I run r2SCAN calculations in VASP for 6 crystals of space group I-4m2, and the table shows the resulting mean nearest-neighbour distance, elastic constant C33 and estimated Vickers hardness.

| crystal | mean nearest-neighbour distance (Å) | C33 (GPa) | estimated Vickers hardness (GPa) |
|---|---|---|---|
| AlIn2Sb3 | 2.76 | 71.9 | 3.82 |
| In3SbAs2 | 2.69 | 73.9 | 3.83 |
| Al2GaSb3 | 2.67 | 85.0 | 5.01 |
| Ga3SbAs2 | 2.50 | 104.3 | 6.16 |
| Ga3As2P | 2.41 | 123.0 | 7.72 |
| AlGa2P3 | 2.36 | 140.3 | 8.23 |

The mean nearest-neighbour distance is largest for AlIn2Sb3, at 2.76 Å, and smallest for AlGa2P3, at 2.36 Å. Here the mean nearest-neighbour distance runs against the elastic constant C33 without exception: the one order is the reverse of the other.